## Worked example: change in volume per atom and distance to the site's neighbours of aluminium-doped crystals

Using r2SCAN as implemented in VASP, the change in volume per atom and distance to the site's neighbours were calculated for 13 aluminium-doped crystals. The results are shown below.

| crystal | crystal structure | defect | change in volume (%) | mean distance to neighbours (Å) |
|---|---|---|---|---|
| Mg3Zn5Te8 | Pmm2 | Al-doped, cell of 32 atoms | 1.09 | 2.6891 |
| Si2GeN4 | Pm | Al-doped, cell of 28 atoms | 0.17 | 1.8136 |
| Mg2ZnO3 | P-6m2 | Al-doped, cell of 36 atoms | 0.10 | 1.8840 |
| SiGeSn | P3m1 | Al-doped, cell of 36 atoms | -0.09 | 2.5005 |
| Co3S4 | Fd-3m | Al-doped, cell of 28 atoms | 2.18 | 2.3556 |
| Pd | fcc | Al-doped, cell of 27 atoms | -0.45 | 2.7271 |
| Mg2Ge | antifluorite | Al-doped, cell of 24 atoms | 1.75 | 2.7785 |
| Mg3Cd3Te5Se | P3m1 | Al-doped, cell of 36 atoms | 0.11 | 2.7310 |
| Si9Ge | I-4 | Al-doped, cell of 40 atoms | 0.38 | 2.4322 |
| Si3Ge | P3m1 | Al-doped, cell of 36 atoms | 0.65 | 2.4352 |
| Cr2CdSe4 | spinel | Al-doped, cell of 28 atoms | -1.18 | 2.4379 |
| MgZnO2 | P4/mmm | Al-doped, cell of 32 atoms | 1.28 | 1.9850 |
| CdSnO3 | R32 | Al-doped, cell of 30 atoms | -2.80 | 2.0151 |

If we sort the crystals by distance to the site's neighbours, the change in volume per atom goes up and down without a clear pattern. Averaged over the 3 crystals that contain oxygen, the distance to the site's neighbours is 1.9614 Å, against 2.4901 Å for the remaining crystals.